# Films with (0001) faces: ionisation energy and electron affinity

The table lists 6 films with (0001) faces with their ionisation energy and electron affinity, calculated with PBE in ABINIT 10.8.3. Relaxation of the structures had been done with PBEsol in advance.

\begin{tabular}{lrrrr}
\hline
crystal & crystal structure & film & ionisation energy (eV) & electron affinity (eV) \\
\hline
Bi(0001) & R-3m & 3.9 Å & 4.7 & 4.140 \\
Ge4H(0001) & – & 13 Å, H-capped, H at the surface & 4.3 & 4.102 \\
Ge4Br(0001) & – & 13 Å, H-capped, Br at the surface & 5.4 & 5.245 \\
Al3InO6(0001) & – & 9 Å, In at the surface & 4.5 & 2.410 \\
Al2O3(0001) & R-3c & 10.8 Å & 6.6 & 1.704 \\
SiSn(0001) & P6\_3/mmc & 20.7 Å, H-capped & 4.5 & 4.105 \\
\hline
\end{tabular}

The ionisation energy does not follow the electron affinity in any clear way here. Of all entries, the ionisation energy is highest for Al2O3(0001), at 6.6 eV, and lowest for Ge4H(0001), at 4.3 eV.